### Defect formation energy, maximum shift of a host atom and outward shift of the neighbours in a set of point defects in crystals that contain carbon

The table lists 6 point defects in crystals that contain carbon with their defect formation energy, maximum shift of a host atom and outward shift of the neighbours, calculated with PET-MAD-S 1.6 in UPET.

```json
[
  {"crystal": "Si4GeC3", "crystal structure": "Pm", "defect": "Si-on-Ge antisite, cell of 32 atoms", "defect formation energy (eV)": -0.3, "max. shift of a host atom (Å)": 0.0, "mean outward shift of neighbours (Å)": -0.018},
  {"crystal": "ZrTa4C5", "crystal structure": "R-3m", "defect": "C vacancy (site 2 of 3), cell of 39 atoms", "defect formation energy (eV)": 1.2, "max. shift of a host atom (Å)": 0.1, "mean outward shift of neighbours (Å)": 0.054},
  {"crystal": "Ti2InC", "crystal structure": "P6_3/mmc", "defect": "Ti vacancy, cell of 31 atoms", "defect formation energy (eV)": 4.6, "max. shift of a host atom (Å)": 0.1, "mean outward shift of neighbours (Å)": 0.084},
  {"crystal": "Ca2Y2As2C", "crystal structure": "P-6m2", "defect": "Ca-on-Y antisite (3-fold site), cell of 28 atoms", "defect formation energy (eV)": 1.3, "max. shift of a host atom (Å)": 0.1, "mean outward shift of neighbours (Å)": 0.110},
  {"crystal": "Si2GeC", "crystal structure": "P3m1", "defect": "Ge vacancy, cell of 35 atoms", "defect formation energy (eV)": -0.4, "max. shift of a host atom (Å)": 0.5, "mean outward shift of neighbours (Å)": -0.371},
  {"crystal": "Si7C", "crystal structure": "C2/m", "defect": "Si vacancy (site 1 of 7), cell of 31 atoms", "defect formation energy (eV)": 2.1, "max. shift of a host atom (Å)": 0.6, "mean outward shift of neighbours (Å)": 0.083}
]
```

The defect formation energy and the outward shift of the neighbours tend to rise together: a higher defect formation energy usually means a larger outward shift of the neighbours. The Ti vacancy in Ti2InC and the Ca-on-Y antisite in Ca2Y2As2C go against this tendency: the Ti vacancy in Ti2InC has the higher defect formation energy (4.6 eV against 1.3 eV), yet its outward shift of the neighbours, 0.084 Å, is smaller than that of the Ca-on-Y antisite in Ca2Y2As2C, 0.110 Å. Of the crystals listed, 3 contain silicon. Their mean outward shift of the neighbours is -0.102 Å, compared with 0.083 Å for the others. Among these crystals, the Ge vacancy in Si2GeC has the smallest outward shift of the neighbours, -0.371 Å, while that of the Ca-on-Y antisite in Ca2Y2As2C is largest, 0.110 Å. Defect energies are given for neutral defects, with atoms exchanged with the pure elements.